For 13 crystals that contain tungsten I calculated the density, transverse speed of sound, elastic constant C11 and elastic constant C33 with PBE in GPAW 26.7.0. The results are in the table that follows.

| crystal | density (g/cm³) | transverse speed of sound (km/s) | C11 (GPa) | C33 (GPa) |
|---|---|---|---|---|
| W2Si3Ge (P4mm) | 10.27 | 4.111 | 392.6 | 466 |
| CoRu2W (P4/mmm) | 13.70 | 3.438 | 448.8 | 432 |
| WMo2 (I4/mmm) | 13.10 | 3.141 | 477.2 | 476 |
| WMoSi2Ge2 (P4mm) | 9.18 | 4.138 | 359.1 | 405 |
| WSe3 (P6/mmm) | 5.33 | 2.352 | 117.2 | 149 |
| NbW2 (I4/mmm) | 15.30 | 2.745 | 440.2 | 420 |
| WN (wurtzite) | 13.86 | 2.287 | 356.8 | 648 |
| WSiGe (I4mm) | 10.82 | 3.792 | 359.2 | 418 |
| TaW2Mo (P4/mmm) | 16.24 | 2.704 | 418.5 | 452 |
| TaWC2 (P4/mmm) | 14.90 | 3.713 | 605.2 | 752 |
| ZrWC (P3m1) | 11.00 | 2.733 | 377.6 | 407 |
| TiTaW2 (P4/mmm) | 14.91 | 2.100 | 308.7 | 301 |
| WSiAs (P4/nmm) | 10.11 | 2.819 | 228.3 | 279 |

Crystals with a higher elastic constant C33 tend to have a higher elastic constant C11 as well, though not in every case. One exception is WN: its elastic constant C33 is higher than that of NbW2 (648 GPa against 420 GPa), yet its elastic constant C11 is lower (356.8 GPa against 440.2 GPa). The elastic constant C11 ranges from 117.2 GPa for WSe3 to 605.2 GPa for TaWC2.